### Calculated surface energy and work function of films with (100) faces

In the table below, 13 films with (100) faces are listed together with their surface energy and work function, which were calculated with PBEsol using VASP 6.6.1.

<table>
<tr><th>crystal</th><th>crystal structure</th><th>film</th><th>surface energy (J/m²)</th><th>work function (eV)</th></tr>
<tr><td>VPt3(100)</td><td>I4/mmm</td><td>7.7 Å</td><td>2.6</td><td>5.2</td></tr>
<tr><td>NiIr2Si6(100)</td><td>I4/mmm</td><td>7.9 Å</td><td>1.6</td><td>4.9</td></tr>
<tr><td>WSiGe(100)</td><td>P4/nmm</td><td>11.4 Å</td><td>2.5</td><td>4.9</td></tr>
<tr><td>Ni3Sn(100)</td><td>Pmmn</td><td>10.5 Å</td><td>1.7</td><td>4.8</td></tr>
<tr><td>NiCu6(100)</td><td>C2/m</td><td>4.1 Å</td><td>1.8</td><td>4.8</td></tr>
<tr><td>TaTe4(100)</td><td>P4/mcc</td><td>13.0 Å</td><td>0.2</td><td>4.8</td></tr>
<tr><td>HfCo2Si2(100)</td><td>I4/mmm</td><td>5.5 Å</td><td>2.9</td><td>4.6</td></tr>
<tr><td>VReSi4(100)</td><td>C2/m</td><td>11.5 Å</td><td>2.7</td><td>4.5</td></tr>
<tr><td>ZrAl3(100)</td><td>I4/mmm</td><td>4.0 Å</td><td>1.9</td><td>4.0</td></tr>
<tr><td>SrPd2As2(100)</td><td>P4/nmm</td><td>8.8 Å</td><td>0.9</td><td>4.0</td></tr>
<tr><td>ZrAg(100)</td><td>P4/nmm</td><td>5.2 Å</td><td>1.8</td><td>3.6</td></tr>
<tr><td>NbW2CN2(100)</td><td>C2</td><td>6.1 Å</td><td>3.5</td><td>3.6</td></tr>
<tr><td>TiNiGe(100)</td><td>Pnma</td><td>9.3 Å</td><td>2.5</td><td>3.0</td></tr>
</table>

The surface energy ranges from 0.2 J/m² for TaTe4(100) to 3.5 J/m² for NbW2CN2(100). The surface energy and the work function do not appear to be related in any clear way here.